## Maximum shift of a host atom and density of states near the Fermi level of point defects in crystals that contain lithium

Calculations with PBEsol in the unnamed code give the maximum shift of a host atom and density of states near the Fermi level of the 11 point defects in crystals that contain lithium listed in the table below.

```
crystal     crystal structure                                                                        defect  max. shift of a host atom (Å)  DOS within 0.4 eV of the Fermi level (states/eV per atom)
LiSc2Co               Heusler                                           Sc-on-Li antisite, cell of 32 atoms                          0.094                                                        0.7
LiAlNi4Se8              F-43m                                           Se-on-Ni antisite, cell of 28 atoms                          0.236                                                        0.6
LiNiSO                   P3m1                                                   O vacancy, cell of 35 atoms                          0.394                                                        0.5
Li6ZnAg                  R-3m                                           Ag-on-Zn antisite, cell of 32 atoms                          0.008                                                        0.4
LiTa2AgTe6               C2/m                    Te vacancy (next to 2 Ag, 3 Ta and 7 Te), cell of 29 atoms                          1.374                                                        0.3
NaLiGa8                  C2/m                                    Ga vacancy (site 4 of 4), cell of 29 atoms                          0.519                                                        0.3
Sr2LiGe3                 Pnnm                                    Ge vacancy (4-fold site), cell of 47 atoms                          0.201                                                        0.3
Li3FeCo2O6               C2/m                     O vacancy (next to 1 Co, 2 Fe and 3 Li), cell of 35 atoms                          0.155                                                        0.3
LiNiP2O7                   C2                                     O vacancy (site 3 of 4), cell of 32 atoms                          0.956                                                        0.3
LiAlSi                 P4/nmm                                           Li-on-Al antisite, cell of 24 atoms                          0.118                                                        0.2
Li2AuP               P6_3/mmc  Au-on-P antisite, +1.2% biaxial strain in the (0001) plane, cell of 72 atoms                          0.217                                                        0.1
```

Of all the crystals in the table, the Te vacancy in LiTa2AgTe6 has the largest maximum shift of a host atom, 1.374 Å, and the Ag-on-Zn antisite in Li6ZnAg the smallest, 0.008 Å. Between the maximum shift of a host atom and the density of states near the Fermi level no clear relation can be seen in this table.